Calculated mean nearest-neighbour distance, band gap and work function of films that contain indium

Listed below are the mean nearest-neighbour distance, band gap and work function of 9 films that contain indium. All values were obtained from calculations with r2SCAN in VASP.

<table>
<tr><th>crystal</th><th>crystal structure</th><th>film</th><th>mean nearest-neighbour distance (Å)</th><th>band gap (eV)</th><th>work function (eV)</th></tr>
<tr><td>GaInN2(11-20)</td><td>R-3m</td><td>9.4 Å</td><td>2.0287</td><td>0.0</td><td>4.8</td></tr>
<tr><td>Cr2In(110)</td><td>I4/mmm</td><td>8.5 Å</td><td>2.3348</td><td>0.0</td><td>4.7</td></tr>
<tr><td>AlInAs2(10-10)</td><td>P-3m1</td><td>10.0 Å</td><td>2.6381</td><td>0.0</td><td>5.3</td></tr>
<tr><td>InPd2(100)</td><td>Pnma</td><td>5.6 Å</td><td>2.7073</td><td>0.0</td><td>4.4</td></tr>
<tr><td>In2AsP(11-20)</td><td>R-3m</td><td>5.9 Å</td><td>2.7208</td><td>0.0</td><td>4.7</td></tr>
<tr><td>Lu2InPd2(100)</td><td>P4/mbm</td><td>3.8 Å</td><td>2.7284</td><td>0.0</td><td>3.4</td></tr>
<tr><td>In3Pd2(11-20)</td><td>P-3m1</td><td>4.5 Å</td><td>2.7873</td><td>0.0</td><td>4.4</td></tr>
<tr><td>InAgSn(11-20)</td><td>P3m1</td><td>8.7 Å</td><td>2.8339</td><td>0.0</td><td>4.2</td></tr>
<tr><td>CaIn2(11-20)</td><td>P6_3/mmc</td><td>9.7 Å</td><td>3.0587</td><td>0.0</td><td>4.0</td></tr>
</table>

The largest mean nearest-neighbour distance in the table is found for CaIn2(11-20) (3.0587 Å), the smallest for GaInN2(11-20) (2.0287 Å). As a rule, the crystals with the larger work function are those with the smaller mean nearest-neighbour distance. This does not hold for InAgSn(11-20) and Lu2InPd2(100). The work function of InAgSn(11-20) is larger (4.2 eV against 3.4 eV), but its mean nearest-neighbour distance is larger (2.8339 Å against 2.7284 Å).